Calculated density, mean nearest-neighbour distance and net spin moment per atom of crystals of four elements

Below are the density, mean nearest-neighbour distance and net spin moment per atom of 9 crystals of four elements. All values were calculated with r2SCAN, using VASP 6.6.1.

| crystal | structure | density (g/cm³) | mean nearest-neighbour distance (Å) | net moment per atom (μB) |
|---|---|---|---|---|
| MnNiPdPt | P2/m | 12.3 | 2.6583 | 1.3 |
| Co3CuPd4O8 | R-3m | 7.9 | 1.9250 | 0.1 |
| TiSnPbC | P3m1 | 7.6 | 2.4128 | 0.3 |
| Ba2TaFeO6 | P4/mmm | 7.5 | 2.1475 | 0.5 |
| MnPbTeS | R3m | 6.9 | 2.8303 | 1.2 |
| HfTiV2O8 | Cmm2 | 5.9 | 1.8923 | 0.2 |
| TiZnCu2Te4 | Aem2 | 5.6 | 2.5725 | 0.0 |
| CrGe2Se2S | Immm | 5.3 | 2.6441 | 0.7 |
| Mn2Cd4Se3S3 | P3m1 | 4.7 | 2.5274 | 0.8 |

The net spin moment per atom ranges from 0.0 μB for TiZnCu2Te4 to 1.3 μB for MnNiPdPt. A larger net spin moment per atom generally goes with a larger mean nearest-neighbour distance.

An exception: Ba2TaFeO6, with a larger net spin moment per atom than TiZnCu2Te4 (0.5 μB against 0.0 μB), has a mean nearest-neighbour distance of 2.1475 Å, which is smaller than the 2.5725 Å of TiZnCu2Te4. Of the crystals in the table, 3 contain manganese. Their mean net spin moment per atom is 1.1 μB, against 0.3 μB for the remaining ones.